**Progress table: maximum shift of a host atom, outward shift of the neighbours and defect formation energy of point defects in crystals that contain hafnium**

This report covers 10 point defects in crystals that contain hafnium. For each of them I calculated the maximum shift of a host atom, outward shift of the neighbours and defect formation energy with PET-OMat-S in UPET 0.3.1, and the table gives the values.

<table>
<tr><th>crystal</th><th>crystal structure</th><th>defect</th><th>max. shift of a host atom (Å)</th><th>mean outward shift of neighbours (Å)</th><th>defect formation energy (eV)</th></tr>
<tr><td>Zr2HfCN2</td><td>P-3m1</td><td>N-on-C antisite, cell of 24 atoms</td><td>0.02</td><td>0.01</td><td>-1.626</td></tr>
<tr><td>ZrHf2TiSi8</td><td>Pm</td><td>Zr-on-Hf antisite (site 2 of 2), cell of 24 atoms</td><td>0.01</td><td>0.01</td><td>-0.270</td></tr>
<tr><td>HfTiVN3</td><td>P3m1</td><td>V vacancy, cell of 23 atoms</td><td>0.09</td><td>0.06</td><td>1.260</td></tr>
<tr><td>Hf3CN2</td><td>P-3m1</td><td>C vacancy, cell of 23 atoms</td><td>0.06</td><td>0.06</td><td>2.109</td></tr>
<tr><td>HfSn2Se2S4</td><td>–</td><td>Sn vacancy (next to 3 S and 3 Se), sheet, cell of 26 atoms</td><td>2.34</td><td>-0.39</td><td>2.363</td></tr>
<tr><td>HfAl2</td><td>P6_3/mmc</td><td>Hf vacancy, cell of 35 atoms</td><td>0.04</td><td>0.01</td><td>2.732</td></tr>
<tr><td>HfIN</td><td>–</td><td>N vacancy, sheet, cell of 23 atoms</td><td>0.10</td><td>0.01</td><td>3.421</td></tr>
<tr><td>HfSiSe</td><td>Pmmn</td><td>Se-on-Hf antisite, −1% biaxial strain in the (100) plane, cell of 24 atoms</td><td>0.18</td><td>0.08</td><td>4.142</td></tr>
<tr><td>HfSi3Ge2N8</td><td>C2</td><td>Si vacancy (site 1 of 2), cell of 27 atoms</td><td>1.75</td><td>-0.45</td><td>6.043</td></tr>
<tr><td>ZrHfC2</td><td>P4/mmm</td><td>Zr vacancy, cell of 31 atoms</td><td>0.11</td><td>0.11</td><td>8.767</td></tr>
</table>

The Sn vacancy in HfSn2Se2S4 comes out with the largest maximum shift of a host atom in the table, 2.34 Å, while the smallest maximum shift of a host atom, 0.01 Å, belongs to the Zr-on-Hf antisite in ZrHf2TiSi8. I see a general tendency for a higher defect formation energy to go with a larger maximum shift of a host atom. I note an exception in the Zr vacancy in ZrHfC2 compared with the Sn vacancy in HfSn2Se2S4: its defect formation energy is higher (8.767 eV versus 2.363 eV), while its maximum shift of a host atom is smaller (0.11 Å versus 2.34 Å).

For the defects, which are neutral, I give energies for atoms exchanged with the pure elements.